Films with (001) faces: computed ionisation energy, band gap and electron affinity

The table lists 7 films with (001) faces. For each, it gives the ionisation energy, band gap and electron affinity. The values were calculated with HSE06@PBE in GPAW. The crystal structures had been relaxed with PBEsol before these calculations.

| crystal | crystal structure | film | ionisation energy (eV) | band gap (eV) | electron affinity (eV) |
|---|---|---|---|---|---|
| LiAgF4(001) | P2_1/c | 8.1 Å | 10.6 | 3.26 | 7.36 |
| BiPO4(001) | Cmcm | 7.2 Å | 8.3 | 5.57 | 2.72 |
| Si2GeN4(001) | P2_1/m | 13.6 Å | 8.0 | 4.45 | 3.58 |
| In2O3(001) | C2/c | 7.9 Å | 7.6 | 2.85 | 4.78 |
| Ta2ZnO6(001) | C2 | 5.8 Å | 7.3 | 5.50 | 1.77 |
| Pb2P2S7(001) | C2 | 7.3 Å | 6.4 | 2.98 | 3.46 |
| Ca3AsN(001) | Pnma | 6.6 Å | 2.6 | 1.13 | 1.49 |

LiAgF4(001) had the largest electron affinity in the table, 7.36 eV. Ca3AsN(001) had the smallest, 1.49 eV. A larger electron affinity generally went with a higher ionisation energy. This was a tendency, not a strict rule. The tendency failed for In2O3(001) and BiPO4(001). In2O3(001) had a larger electron affinity (4.78 eV against 2.72 eV). But its ionisation energy of 7.6 eV was lower than the 8.3 eV of BiPO4(001).